Calculated maximum atomic spin moments for crystals of three elements

For 8 crystals of three elements, the maximum atomic spin moments were calculated with HSE03 using the unnamed plane-wave code, and the results are given below. Structural relaxation had been done earlier with rVV10, and those structures were used as input. The mean atomic mass was not a result of the calculations. It followed directly from the formula.

| crystal | max. spin moment of an atom (μB) | mean atomic mass (u) |
|---|---|---|
| V2Ge2Te5 (P-3m1) | 2.097 | 98.35 |
| TiFeTe4 (P2/m) | 3.030 | 102.35 |
| ZnFeO2 (P4mm) | 3.370 | 38.31 |
| Mn2PCl (P3m1) | 3.998 | 44.08 |
| Mn2PBr (P3m1) | 4.025 | 55.19 |
| Mn2PI (P3m1) | 4.098 | 66.94 |
| CrSBr (Pmmn) | 2.876 | 54.65 |
| MnPbCl6 (Pmma) | 4.050 | 59.35 |

Of all entries, the maximum atomic spin moment of Mn2PI was largest (4.098 μB), and that of V2Ge2Te5 was smallest (2.097 μB). The mean atomic mass showed no clear dependence on maximum atomic spin moment across the table. For Mn2PCl 3.998 μB, Mn2PBr 4.025 μB, Mn2PI 4.098 μB, in which one element moved down its group, the maximum atomic spin moment went up at every step. Averaged over the 4 crystals that contain manganese, the maximum atomic spin moment was 4.043 μB. For the remaining crystals the mean was 2.843 μB.